**A table of crystals of space group I4/mmm with their volume per atom, density of states near the Fermi level and density**

We start from a table of 16 crystals of space group I4/mmm. The columns give the volume per atom, density of states near the Fermi level and density, which were obtained from LDA calculations run in SIESTA.

```json
[
  {"crystal": "MgN2", "volume per atom (Å³)": 9.508, "DOS within 0.2 eV of the Fermi level (states/eV per atom)": 0.52, "density (g/cm³)": 3.0},
  {"crystal": "Hf4TiN5", "volume per atom (Å³)": 10.822, "DOS within 0.2 eV of the Fermi level (states/eV per atom)": 0.33, "density (g/cm³)": 12.8},
  {"crystal": "MoN", "volume per atom (Å³)": 11.188, "DOS within 0.2 eV of the Fermi level (states/eV per atom)": 0.44, "density (g/cm³)": 8.2},
  {"crystal": "Zr2Hf3N5", "volume per atom (Å³)": 11.337, "DOS within 0.2 eV of the Fermi level (states/eV per atom)": 0.30, "density (g/cm³)": 11.5},
  {"crystal": "V4Zn5", "volume per atom (Å³)": 12.774, "DOS within 0.2 eV of the Fermi level (states/eV per atom)": 0.66, "density (g/cm³)": 7.7},
  {"crystal": "MoSi2", "volume per atom (Å³)": 13.099, "DOS within 0.2 eV of the Fermi level (states/eV per atom)": 0.08, "density (g/cm³)": 6.4},
  {"crystal": "LiPt8", "volume per atom (Å³)": 14.244, "DOS within 0.2 eV of the Fermi level (states/eV per atom)": 0.99, "density (g/cm³)": 20.3},
  {"crystal": "SrN2", "volume per atom (Å³)": 14.302, "DOS within 0.2 eV of the Fermi level (states/eV per atom)": 0.48, "density (g/cm³)": 4.5},
  {"crystal": "Al3Cu", "volume per atom (Å³)": 14.364, "DOS within 0.2 eV of the Fermi level (states/eV per atom)": 0.33, "density (g/cm³)": 4.2},
  {"crystal": "Re2W", "volume per atom (Å³)": 14.819, "DOS within 0.2 eV of the Fermi level (states/eV per atom)": 0.84, "density (g/cm³)": 20.8},
  {"crystal": "P", "volume per atom (Å³)": 14.849, "DOS within 0.2 eV of the Fermi level (states/eV per atom)": 0.54, "density (g/cm³)": 3.5},
  {"crystal": "TiAl3", "volume per atom (Å³)": 15.147, "DOS within 0.2 eV of the Fermi level (states/eV per atom)": 0.42, "density (g/cm³)": 3.5},
  {"crystal": "TaW2Mo2", "volume per atom (Å³)": 15.652, "DOS within 0.2 eV of the Fermi level (states/eV per atom)": 0.38, "density (g/cm³)": 15.7},
  {"crystal": "Mn2TlS2", "volume per atom (Å³)": 16.791, "DOS within 0.2 eV of the Fermi level (states/eV per atom)": 0.86, "density (g/cm³)": 7.5},
  {"crystal": "TlCu2S2", "volume per atom (Å³)": 17.718, "DOS within 0.2 eV of the Fermi level (states/eV per atom)": 0.51, "density (g/cm³)": 7.4},
  {"crystal": "PdBi2", "volume per atom (Å³)": 23.942, "DOS within 0.2 eV of the Fermi level (states/eV per atom)": 0.39, "density (g/cm³)": 12.1}
]
```

In this set of crystals, knowing the density of states near the Fermi level tells us little about the volume per atom. Look at MgN2 next to TlCu2S2: a density of states near the Fermi level of 0.52 states/eV per atom against 0.51 states/eV per atom is hardly a difference, but a volume per atom of 9.508 Å³ against 17.718 Å³ clearly is.